Here are 7 crystals of space group Cm that contain oxygen, each with its density, lattice parameter a and lattice parameter b. The numbers come from calculations with LDA+U, run in SIESTA 5.4.2.

```json
[
  {"crystal": "Ta3BiN4O4", "density (g/cm³)": 8.67, "a (Å)": 13.224, "b (Å)": 3.8586},
  {"crystal": "Ta3SbN4O4", "density (g/cm³)": 8.13, "a (Å)": 13.011, "b (Å)": 3.8521},
  {"crystal": "Ta3NbN4O4", "density (g/cm³)": 7.97, "a (Å)": 12.957, "b (Å)": 3.8318},
  {"crystal": "Ta3VN4O4", "density (g/cm³)": 7.85, "a (Å)": 12.709, "b (Å)": 3.8152},
  {"crystal": "MgVSbO6", "density (g/cm³)": 4.72, "a (Å)": 9.508, "b (Å)": 3.6951},
  {"crystal": "MgTaVO6", "density (g/cm³)": 5.75, "a (Å)": 9.448, "b (Å)": 3.6237},
  {"crystal": "MgNbVO6", "density (g/cm³)": 4.31, "a (Å)": 9.461, "b (Å)": 3.6130}
]
```

Ta3BiN4O4 has the highest density in the table. The lowest belongs to MgNbVO6. Crystals with a larger lattice parameter b tend to have a higher density as well. The tendency does not hold for MgVSbO6 and MgTaVO6. Of the two, MgVSbO6 has the larger lattice parameter b, at 3.6951 Å compared with 3.6237 Å. But its density of 4.72 g/cm³ is lower than the 5.75 g/cm³ of MgTaVO6. On average, the density is 4.93 g/cm³ for the 3 crystals that contain magnesium. For the rest, it is 8.15 g/cm³.